# Table of mean nearest-neighbour distance and in-plane Young's modulus for single layers

For 6 single layers I ran PET-OMat-S calculations in UPET 0.3.1. The table shows the resulting mean nearest-neighbour distance and in-plane Young's modulus.

| crystal | mean nearest-neighbour distance (Å) | in-plane Young's modulus (N/m) |
|---|---|---|
| AlN | 1.80 | 106.2 |
| WSe2 | 2.55 | 105.3 |
| W2TeSe3 | 2.58 | 97.5 |
| AlTe | 2.63 | 21.7 |
| WMoTe4 | 2.76 | 76.5 |
| TaTe2 | 2.82 | 40.0 |

Crystals with a larger mean nearest-neighbour distance mostly have a lower in-plane Young's modulus, though not in every case. One case that doesn't fit is WMoTe4 compared with AlTe. The mean nearest-neighbour distance of WMoTe4 is 2.76 Å and that of AlTe is 2.63 Å, but the in-plane Young's modulus of WMoTe4 (76.5 N/m) is higher than the 21.7 N/m of AlTe.